## Maximum shift of a host atom, maximum gap near the Fermi level, outward shift of the neighbours and defect formation energy of point defects in crystals that contain aluminium

All values in the table are calculated. They cover the maximum shift of a host atom, maximum gap near the Fermi level, outward shift of the neighbours and defect formation energy of 8 point defects in crystals that contain aluminium and come from PBE runs in GPAW 26.7.0.

| crystal | crystal structure | defect | max. shift of a host atom (Å) | max. gap near the Fermi level (eV) | mean outward shift of neighbours (Å) | defect formation energy (eV) |
|---|---|---|---|---|---|---|
| AlGa2As3 | Imm2 | Ga vacancy, cell of 29 atoms | 0.256 | 0.666 | -0.21 | 3.50 |
| GaAlAs2 | C222 | As vacancy (site 2 of 2), cell of 23 atoms | 0.495 | 0.418 | -0.10 | 3.42 |
| AlAs | zinc blende | As vacancy, cell of 31 atoms | 0.230 | 1.105 | -0.23 | 3.22 |
| AlF3 | Cmcm | F vacancy (site 4 of 4), cell of 23 atoms | 0.083 | 4.609 | -0.02 | 6.65 |
| Al5AsP4 | I-4 | Al-on-As antisite, cell of 40 atoms | 0.167 | 0.445 | 0.10 | 3.93 |
| AlGaInAs3 | Cm | In-on-Ga antisite (site 2 of 2), cell of 24 atoms | 0.127 | 0.258 | 0.11 | 0.27 |
| Ca4Al6O13 | I-43m | Ca vacancy, cell of 45 atoms | 0.587 | 3.942 | 0.21 | 9.61 |
| Al3As2P | Cm | As vacancy (site 3 of 4), cell of 35 atoms | 0.505 | 0.588 | -0.26 | 3.95 |

Of these crystals, the Ca vacancy in Ca4Al6O13 has the highest defect formation energy, at 9.61 eV, whilst the In-on-Ga antisite in AlGaInAs3 has the lowest defect formation energy, at 0.27 eV. The defect formation energy generally follows the maximum gap near the Fermi level: where one is larger, the other is usually higher.

The tendency does not hold for the As vacancy in AlAs against the Al-on-As antisite in Al5AsP4: the maximum gap near the Fermi level is larger for the As vacancy in AlAs (1.105 eV against 0.445 eV), whereas its defect formation energy is lower (3.22 eV against 3.93 eV). The mean defect formation energy is 2.40 eV for the 3 crystals that contain gallium and 5.47 eV for the others. All defects are neutral, with energies given for atoms exchanged with the pure elements.